This table contains 11 crystals that contain indium. Their band gaps were not taken from experiment but calculated with PBEsol in FLEUR. The geometries are those obtained from an earlier relaxation with PBE. Unlike the other columns, the mean atomic mass is determined by the composition alone and does not come from the calculations.

```
crystal    structure  band gap (eV)  mean atomic mass (u)
CeIn5Rh       P4/mmm            0.0                 116.7
In3Ag2         P-3m1            0.0                 112.0
ScInN2        P4/nmm            0.5                  46.9
Cs2NaInF6      Fm-3m            5.2                  51.8
GaIn3Pt2       P-4m2            0.0                 134.1
MgInNi2      Heusler            0.0                  64.1
ScAl2InN4         Pm            2.1                  33.7
GaInSbP         Pmm2            0.0                  84.3
ScInN2          P3m1            0.8                  46.9
ScAl2InO6         R3            3.3                  31.0
Y3Sc3InN7        R3m            0.3                  43.9
```

Crystals with a larger band gap tend to have a lower mean atomic mass. One deviation is found for Cs2NaInF6 and Y3Sc3InN7. The band gap is 5.2 eV for Cs2NaInF6 and 0.3 eV for Y3Sc3InN7, while the mean atomic mass is 51.8 u and 43.9 u, so the mean atomic mass of Cs2NaInF6 is higher despite its larger band gap.

Band gaps calculated with PBEsol are usually smaller than measured ones.